For 8 single layers, the electron affinity, band gap and ionisation energy were computed at the PBE0@PBE level with GPAW 26.7.0. The results are collected in the table. The geometries used here had been relaxed with r2SCAN+D3(BJ).

| crystal | electron affinity (eV) | band gap (eV) | ionisation energy (eV) |
|---|---|---|---|
| PbI2 | 3.267 | 4.0 | 7.237 |
| GaS | 3.132 | 4.0 | 7.096 |
| Pd3P2S8 | 4.040 | 3.7 | 7.751 |
| GaSe | 3.036 | 3.6 | 6.624 |
| ZrIN | 3.595 | 3.3 | 6.846 |
| WMoS4 | 3.440 | 3.0 | 6.421 |
| GaTe | 2.884 | 2.8 | 5.659 |
| HfS3 | 4.077 | 2.7 | 6.825 |

Among the crystals listed, Pd3P2S8 has the highest ionisation energy, at 7.751 eV, and GaTe the lowest, at 5.659 eV. Where the ionisation energy is higher, the band gap is, as a rule, larger too.

An exception is formed by HfS3 and WMoS4: the ionisation energy of HfS3 (6.825 eV) is higher than that of WMoS4 (6.421 eV), yet its band gap (2.7 eV) is smaller than that of WMoS4 (3.0 eV). The mean ionisation energy amounts to 6.460 eV among the 3 crystals that contain gallium and to 7.016 eV among the rest.